**Films that contain lead, electron affinity and band gap from calculation**

We report calculated electron affinity and band gap for 8 films that contain lead. Calculations used HSE06 in VASP. The calculations used structures relaxed at the r2SCAN level.

\begin{tabular}{lrrrr}
\hline
crystal & crystal structure & film & electron affinity (eV) & band gap (eV) \\
\hline
SnPbTeSe(100) & P4/nmm & 4.4 Å & 3.33 & 1.61 \\
SnPbTeS(100) & Pmmn & 8.7 Å & 3.50 & 0.98 \\
PbSe(110) & rock salt & 13.2 Å & 3.51 & 1.51 \\
SnPb2Se3(100) & I4/mmm & 8.6 Å & 3.54 & 1.36 \\
SnPb2Te2Se(100) & Imm2 & 8.9 Å & 3.66 & 1.03 \\
PbTe(11-20) & NiAs type & 9.0 Å & 3.70 & 1.10 \\
PbSe2(100) & I4/mcm & 9.6 Å & 4.63 & 0.30 \\
PbO2(110) & rutile & 10.6 Å & 7.37 & 0.68 \\
\hline
\end{tabular}

A larger electron affinity is mostly accompanied by a smaller band gap. Compared with SnPbTeS(100), SnPb2Se3(100) has a larger electron affinity (3.54 eV against 3.50 eV), while its band gap is larger (1.36 eV against 0.98 eV). Electron affinity is almost the same for SnPbTeS(100) and PbSe(110) (3.50 eV, 3.51 eV), whereas their band gap values are 0.98 eV and 1.51 eV. The band gap of SnPbTeSe(100), 1.61 eV, is the maximum of the set. The minimum, 0.30 eV, belongs to PbSe2(100).